Point defects in crystals that contain selenium: distance to the site's neighbours, density of states near the Fermi level and change in volume per atom

The values of distance to the site's neighbours, density of states near the Fermi level and change in volume per atom shown here for 10 point defects in crystals that contain selenium were obtained from calculations with r2SCAN+D3(BJ), run in VASP 6.6.1.

```
crystal	crystal structure	defect	mean distance to neighbours (Å)	DOS within 0.4 eV of the Fermi level (states/eV per atom)	change in volume (%)
Pt2SnSe6	P-3m1	12.5% In	2.71	0.15	0.48
PtSe2	CdI2 type	Rh-doped, cell of 27 atoms	2.48	0.17	-2.28
ZrTiTeSe3	Pm	Al-doped, cell of 24 atoms	2.62	0.22	0.42
NbMo3Se4S4	Pm	25% Sb	2.90	0.24	3.13
Sn4TeSe4S3	P3m1	11.1% As	2.70	0.24	-0.64
MoTeSe	Pm	Cl-doped, cell of 24 atoms	2.64	0.29	0.54
Sn2Te2SeS	P3m1	25% Bi	2.91	0.33	0.73
TiMoSe2S2	P3m1	25% As	2.51	0.45	0.84
Ta2Se	P4/nmm	Hf-doped, cell of 24 atoms	2.82	0.45	0.57
ZrTiSe4	P2/m	25% Bi	3.00	0.49	5.27
```

As a rule, though not without exceptions, the change in volume per atom is larger for crystals whose density of states near the Fermi level is higher. The comparison of Hf-doped Ta2Se with NbMo3Se4S4 with 25% Sb runs against the tendency: the density of states near the Fermi level of Hf-doped Ta2Se is higher (0.45 states/eV per atom against 0.24 states/eV per atom), whereas its change in volume per atom is smaller (0.57 % against 3.13 %).